# Calculated surface energy and electron affinity across films with (010) faces that contain phosphorus

For 9 films with (010) faces that contain phosphorus, the table gives the surface energy and electron affinity that Quantum ESPRESSO yields at the PBEsol level.

```
crystal,crystal structure,film,surface energy (J/m²),electron affinity (eV)
Al3AsP2(010),Imm2,5.9 Å,1.041,5.25
AlGaInP3(010),Cm,5.9 Å,0.891,4.96
AlGa3As2P2(010),Cm,9.8 Å,0.802,4.45
Al3GaIn2As3P3(010),Cm,18.2 Å,0.776,4.24
AlGaIn3P5(010),Imm2,8.1 Å,0.763,4.17
Ga5As3P2(010),Cm,7.9 Å,0.741,4.13
Ga4InSb4P(010),Cm,8.6 Å,0.518,3.98
AlIn2Sb2P(010),Cm,4.4 Å,0.464,3.67
In3SbAsP(010),Cm,4.4 Å,0.440,3.64
```

Al3AsP2(010) shows the highest surface energy in the table (1.041 J/m²), while In3SbAsP(010) shows the lowest (0.440 J/m²). The order by electron affinity matches the order by surface energy without exception. The mean surface energy reaches 0.474 J/m² among the 3 crystals that contain antimony and 0.836 J/m² among the rest.